**Computed band gap and formation energy for crystals that contain tantalum**

The table below collects the band gap and formation energy for 13 crystals that contain tantalum, computed with HSE06 in VASP 6.6.1. Keep in mind that the mean atomic mass is not an output of the calculations, because the formula fixes it.

```
crystal    structure  band gap (eV)  mean atomic mass (u)  formation energy (eV/atom)
Ta2O5           Pbam            4.5                 63.13                     -2.8880
TaAl3         I4/mmm            0.0                 65.47                     -0.4052
NaLiTa2O6         R3            4.9                 48.78                     -2.7792
TiTa3C4        Pm-3m            0.0                 79.85                     -0.8521
Ta3MoC4        Pm-3m            0.0                 85.86                     -0.4892
Ba2LaTaO6       C2/m            5.1                 69.05                     -3.2437
TaZn2N3       Cmc2_1            3.6                 58.96                     -0.6052
TaNbAs2         Imm2            0.0                105.92                     -0.8108
ScTaPb2O6       I4/m            3.4                 73.63                     -2.4497
Ba2TaAlO6      Fm-3m            5.2                 57.86                     -3.1496
ZrTa3C4        Pm-3m            0.0                 85.26                     -0.8119
TaNO          P2_1/c            3.1                 70.32                     -2.0639
ScTaSn2O6      Fm-3m            2.8                 55.93                     -2.2876
```

On the whole, band gap and formation energy pull in opposite directions, in the sense that crystals whose band gap is larger mostly have a lower formation energy. One exception is TaZn2N3 against TiTa3C4: TaZn2N3 has the larger band gap (3.6 eV against 0.0 eV), yet its formation energy is higher, -0.6052 eV/atom against -0.8521 eV/atom. Split the table into the 7 crystals that contain oxygen and the others, and the mean formation energy is -2.6945 eV/atom for the first group and -0.6624 eV/atom for the second. Some of these crystals exist only on paper, and calculations of this kind cannot tell whether all of them can be made.